**Point defects in crystals that contain gallium: gap between filled and empty levels and maximum atomic spin moment**

Below you will find 7 point defects in crystals that contain gallium. Their gap between filled and empty levels and maximum atomic spin moment were computed with HSEsol in VASP 6.6.1. The geometries come from an earlier relaxation with PBEsol.

| crystal | crystal structure | defect | gap between filled and empty levels (eV) | max. spin moment of an atom (μB) |
|---|---|---|---|---|
| GaCuI4 | I-4 | Ni-doped, cell of 30 atoms | 2.41 | 0.90 |
| InGaZnO4 | R3m | In vacancy, cell of 27 atoms | 0.00 | 0.54 |
| Ga3InN4 | P3m1 | In vacancy, cell of 31 atoms | 0.72 | 0.53 |
| Al4GaInN6 | P3m1 | C-doped, cell of 36 atoms | 0.00 | 0.28 |
| AlGaCu2O4 | P-3m1 | Hg-doped, cell of 32 atoms | 0.56 | 0.27 |
| AlGaTe2 | – | Ga-on-Te antisite (next to 3 Ga), sheet, cell of 36 atoms | 0.13 | 0.15 |
| GaAl3N4 | P-42m | Pb-doped, −3% biaxial strain in the (001) plane, cell of 32 atoms | 0.66 | 0.15 |

In this table there is no clear relation between maximum atomic spin moment and gap between filled and empty levels. Taking only the 4 crystals that contain aluminium, the mean gap between filled and empty levels comes to 0.34 eV. The rest of the table gives 1.04 eV.